### Results: ionisation energy, mean nearest-neighbour distance and minimum direct gap of films that contain antimony

For 10 films that contain antimony, we calculated the ionisation energy, mean nearest-neighbour distance and minimum direct gap with PBEsol in GPAW, and the results are collected below.

| crystal | crystal structure | film | ionisation energy (eV) | mean nearest-neighbour distance (Å) | minimum direct gap (eV) |
|---|---|---|---|---|---|
| AlBSbN(11-20) | P3m1 | 6.8 Å | 4.442 | 1.7710 | 0.37 |
| Ga2InSb3(11-20) | P3m1 | 8.8 Å | 4.591 | 2.6686 | 0.92 |
| Ga2InSb2As(11-20) | P3m1 | 4.3 Å | 4.995 | 2.5472 | 1.40 |
| AlSb(110) | zinc blende | 8.7 Å | 4.907 | 2.6520 | 1.17 |
| In3SbAsP(100) | Imm2 | 8.7 Å | 4.700 | 2.6096 | 0.64 |
| KAg2SbTe4(100) | I-42m | 14.6 Å | 4.125 | 2.7946 | 0.53 |
| In3SbAs2(100) | I-4m2 | 4.4 Å | 4.866 | 2.6241 | 1.06 |
| AlGa2Sb3(010) | Imm2 | 13.0 Å | 4.656 | 2.6397 | 1.04 |
| GaInSb2(11-20) | P3m1 | 4.4 Å | 5.090 | 2.6467 | 1.27 |
| Ga4SbAs3(010) | Cm | 4.1 Å | 5.397 | 2.4354 | 1.60 |

The ionisation energy and the minimum direct gap go roughly together in this table, in that a higher ionisation energy usually comes with a larger minimum direct gap. This does not hold for AlBSbN(11-20) and KAg2SbTe4(100). The ionisation energy of AlBSbN(11-20) is higher (4.442 eV against 4.125 eV), but its minimum direct gap of 0.37 eV is smaller than the 0.53 eV of KAg2SbTe4(100).